## Results for crystals that contain cadmium: density, volume per atom and maximum atomic spin moment

I computed the density, volume per atom and maximum atomic spin moment of 6 crystals that contain cadmium at the PBEsol+U level with VASP, and the table below summarizes the values.

```
crystal,density (g/cm³),volume per atom (Å³),max. spin moment of an atom (μB)
GdCd (CsCl type),8.7,25.7,7.092
Cr2CdSe4 (spinel),5.6,22.5,3.402
MnAlCdAgO4 (I-4),5.6,13.6,4.576
MnCdTe2 (P-4m2),5.3,33.3,4.562
MgCr4CdSe8 (F-43m),5.2,22.3,3.401
CdCoF4 (Cmmm),5.1,13.3,2.786
```

Of the crystals in the table, GdCd has the largest maximum atomic spin moment (7.092 μB) and CdCoF4 the smallest (2.786 μB). The maximum atomic spin moment and the density mostly rise together in this table: a larger maximum atomic spin moment usually goes with a higher density. For MnCdTe2 and Cr2CdSe4, the trend is reversed: MnCdTe2 has the larger maximum atomic spin moment of the two (4.562 μB and 3.402 μB), but the density of MnCdTe2 (5.3 g/cm³) is lower than that of Cr2CdSe4 (5.6 g/cm³).